### Calculated net spin moments per atom of crystals that contain germanium

Using PW91 as implemented in SIESTA 5.4.2, the net spin moments per atom were calculated for 8 crystals that contain germanium. The results are shown below. The structures were not relaxed with the same method: that step was done earlier with PBEsol. Unlike the other columns, the mean atomic mass comes straight from the formula and not from the calculations. Whether all of these crystals can be made is not something such calculations reveal. Some have only been studied on paper.

```
crystal,mean atomic mass (u),net moment per atom (μB)
MnCo2Ge (Heusler),61.36,1.250
Na3Cr3GeO8 (P2/m),28.37,0.200
Mn6ZnGeC2 (P4/mmm),49.17,0.908
GeFe2O4 (spinel),35.47,1.143
FeGe (P2_13),64.24,0.535
Co8Si3Ge (Pm),52.36,0.192
ZnFe4GeO8 (F-43m),34.96,1.286
MnRh2Ge (Heusler),83.35,1.166
```

In this set, no crystal has a net spin moment per atom above that of ZnFe4GeO8 (1.286 μB), and none has one below that of Co8Si3Ge (0.192 μB). In this table, the net spin moment per atom and the mean atomic mass show no clear relation. Splitting the table helps: the 3 crystals that contain manganese average 1.108 μB in net spin moment per atom, while the others average 0.671 μB.